# Band gap, electron affinity, ionisation energy and surface energy of films with (111) faces

Below are the band gap, electron affinity, ionisation energy and surface energy of 10 films with (111) faces. Each value was computed with r2SCAN in GPAW.

| crystal | crystal structure | film | band gap (eV) | electron affinity (eV) | ionisation energy (eV) | surface energy (J/m²) |
|---|---|---|---|---|---|---|
| Cs2TeCl6(111) | Fm-3m | 12.1 Å | 2.968 | 3.3 | 6.255 | 0.075 |
| Cs2TeI6(111) | Fm-3m | 20.1 Å | 1.702 | 4.3 | 5.976 | 0.064 |
| Cs2SnI6(111) | Fm-3m | 20.0 Å | 0.612 | 5.3 | 5.906 | 0.066 |
| Rb2TeCl6(111) | Fm-3m | 6.1 Å | 2.946 | 3.4 | 6.297 | 0.074 |
| Rb2S(111) | antifluorite | 18.1 Å | 2.239 | 0.8 | 2.990 | 0.174 |
| K2Te(111) | antifluorite | 14.3 Å | 2.570 | 1.1 | 3.651 | 0.160 |
| Na2PtH6(111) | Fm-3m | 12.5 Å | 4.188 | 1.8 | 6.030 | 0.214 |
| Ca2Si(111) | antifluorite | 8.3 Å | 1.056 | 1.8 | 2.892 | 0.547 |
| BaCl2(111) | fluorite | 4.2 Å | 5.863 | 1.5 | 7.344 | 0.221 |
| Mg3P2(111) | Pn-3m | 13.8 Å | 1.685 | 2.6 | 4.286 | 0.475 |

The band gap is largest for BaCl2(111) (5.863 eV) and smallest for Cs2SnI6(111) (0.612 eV). Sorted by ionisation energy, the crystals fall roughly into the same order by band gap. A higher ionisation energy usually comes with a larger band gap.

Compare Cs2SnI6(111) (ionisation energy 5.906 eV, band gap 0.612 eV) with Rb2S(111) (ionisation energy 2.990 eV, band gap 2.239 eV). The ionisation energy is higher for Cs2SnI6(111), but the band gap is smaller, contrary to the tendency. Of the crystals in the table, 3 contain chlorine. Their mean band gap is 3.926 eV, against 2.007 eV for the remaining crystals. The ionisation energy hardly differs between Cs2TeI6(111) and Na2PtH6(111), 5.976 eV against 6.030 eV, whereas the band gap differs clearly, 1.702 eV against 4.188 eV.